This table covers 14 point defects in crystals that contain sulfur. Their change in volume per atom and substitution energy were calculated in VASP at the rev-vdW-DF2 level.

| crystal | crystal structure | defect | change in volume (%) | substitution energy (eV) |
|---|---|---|---|---|
| Pt3Se5S | P3m1 | Cr-doped, cell of 36 atoms | -0.12 | -0.36 |
| TaSnSeS3 | Pm | Ga-doped, cell of 24 atoms | -1.84 | -0.17 |
| Pt4Se7S | Pm | In-doped, cell of 24 atoms | 3.09 | 0.00 |
| Mo4Te5S3 | P3m1 | P-doped, cell of 36 atoms | -1.71 | 0.11 |
| NbWMo2S8 | Pmm2 | V-doped, cell of 24 atoms | -0.37 | 0.11 |
| Sb2S3 | C2/m | Pb-doped, cell of 30 atoms | -0.24 | 0.12 |
| ZnPbS2 | P6_3mc | Ga-doped, cell of 32 atoms | -0.20 | 0.17 |
| SnSb2Te2S2 | R3m | P-doped, cell of 28 atoms | -2.52 | 0.43 |
| Ga3InS4 | P3m1 | Cl-doped, cell of 32 atoms | 0.31 | 0.44 |
| TiMoTe2S2 | P-6m2 | P-doped, cell of 24 atoms | -1.03 | 1.12 |
| NbW2SnS8 | P-6m2 | Te-doped, cell of 36 atoms | 2.15 | 1.33 |
| WMo3S8 | Pmm2 | Br-doped, cell of 24 atoms | 1.23 | 1.51 |
| TiS2 | CdI2 type | V-doped, +1% biaxial strain in the (0001) plane, cell of 27 atoms | -0.37 | 1.63 |
| W2SeS3 | P3m1 | I-doped, cell of 24 atoms | 1.58 | 1.85 |

In this set, the change in volume per atom is largest for In-doped Pt4Se7S (3.09 %) and smallest for P-doped SnSb2Te2S2 (-2.52 %). For these crystals, knowing the substitution energy says little about the change in volume per atom. Taken as a group, the 3 crystals that contain tellurium have a mean change in volume per atom of -1.75 %, while the others have one of 0.47 %. Energies of the defects, all neutral, refer to exchange of atoms with the pure elements.